We calculated the lattice parameter a and density of 12 crystals of space group P3_121 that contain oxygen with PBEsol, using Quantum ESPRESSO, and collected the results in this table. The mean atomic mass column comes straight from the chemical formula, not from the calculations.

| crystal | a (Å) | mean atomic mass (u) | density (g/cm³) |
|---|---|---|---|
| AlAsO4 | 5.032 | 27.65 | 3.3 |
| FePO4 | 5.113 | 25.14 | 2.9 |
| SiO2 | 4.947 | 20.03 | 2.6 |
| GaAsO4 | 4.988 | 34.77 | 4.2 |
| ZrO2 | 6.191 | 41.07 | 2.7 |
| Ga2O3 | 5.173 | 37.49 | 4.7 |
| HfO2 | 6.116 | 70.16 | 4.8 |
| TiO2 | 5.707 | 26.62 | 2.2 |
| Al2O3 | 5.063 | 20.39 | 2.8 |
| BSbO4 | 4.657 | 32.76 | 4.7 |
| BaZnO2 | 5.862 | 58.68 | 5.9 |
| AlPO4 | 4.978 | 20.33 | 2.6 |

The largest lattice parameter a in the table belongs to ZrO2, at 6.191 Å, and the smallest lattice parameter a belongs to BSbO4, at 4.657 Å. On the whole, a higher mean atomic mass goes along with a larger lattice parameter a in this table.

Not every pair fits. The mean atomic mass of BSbO4 is higher than that of Al2O3 (32.76 u against 20.39 u), and still the lattice parameter a of BSbO4 is smaller (4.657 Å against 5.063 Å). Here the lattice parameter a doesn't follow a steady trend as one element moves down its group: TiO2 5.707 Å, ZrO2 6.191 Å, HfO2 6.116 Å.